Computed maximum zone-centre phonon frequency without LO shift and mean nearest-neighbour distance for crystals of space group P-6m2 that contain nitrogen

For 8 crystals of space group P-6m2 that contain nitrogen, the maximum zone-centre phonon frequency without LO shift and mean nearest-neighbour distance given below were calculated at the PBEsol level using VASP.

| crystal | max. phonon at Γ, no LO shift (cm⁻¹) | mean nearest-neighbour distance (Å) |
|---|---|---|
| Ti2BrN | 441 | 2.29 |
| Ti4AlCoN2 | 598 | 2.21 |
| TaRuN2 | 593 | 2.17 |
| Sc3InN4 | 595 | 2.14 |
| Sc5InN6 | 621 | 2.14 |
| Sc3GaN4 | 654 | 2.10 |
| Sc3AlN4 | 740 | 2.09 |
| TiNbCN | 701 | 2.07 |

Of all entries, the maximum zone-centre phonon frequency without LO shift is highest for Sc3AlN4, at 740 cm⁻¹, and lowest for Ti2BrN, at 441 cm⁻¹. The table shows mean nearest-neighbour distance and maximum zone-centre phonon frequency without LO shift moving in opposite directions: where the mean nearest-neighbour distance is larger, the maximum zone-centre phonon frequency without LO shift is mostly lower.

The tendency does not hold for Ti4AlCoN2 compared with TaRuN2. Although the mean nearest-neighbour distance of Ti4AlCoN2 is larger, 2.21 Å as opposed to 2.17 Å, its maximum zone-centre phonon frequency without LO shift of 598 cm⁻¹ is higher than the 593 cm⁻¹ of TaRuN2. The group series Sc3AlN4 740 cm⁻¹, Sc3GaN4 654 cm⁻¹, Sc3InN4 595 cm⁻¹ shows a steady decrease in maximum zone-centre phonon frequency without LO shift from each member to the next.